Effective electron mass, band gap and effective hole mass of crystals that contain chlorine

Listed below are the effective electron mass, band gap and effective hole mass of 6 crystals that contain chlorine, as calculated using PBE and the FLEUR code. All structures used here were relaxed beforehand with LDA. Unlike the other columns, the mean atomic mass is determined by the formula alone and is not a result of the calculations. With PBE, calculated band gaps are typically lower than their measured counterparts.

| crystal | structure | electron mass (mₑ) | mean atomic mass (u) | band gap (eV) | hole mass (mₑ) |
|---|---|---|---|---|---|
| Li6MgCl8 | Fm-3m | 0.43 | 23.3 | 6.4 | 1.1 |
| K3ICl2 | P-6m2 | 0.42 | 52.5 | 3.6 | 1.0 |
| Rb2LiBiCl6 | P4/mmm | 0.21 | 60.0 | 1.5 | 0.2 |
| CsPbBrCl2 | P4/mmm | 0.19 | 98.2 | 1.4 | 0.1 |
| Cs2ICl | R-3m | 0.36 | 107.0 | 4.3 | 1.6 |
| CsPbBr2Cl | P4/mmm | 0.19 | 107.1 | 1.4 | 0.1 |

For most of the crystals, a larger band gap goes together with a larger effective hole mass. An exception is Li6MgCl8: its band gap (6.4 eV) is larger than that of Cs2ICl (4.3 eV), yet its effective hole mass (1.1 mₑ) is smaller than that of Cs2ICl (1.6 mₑ).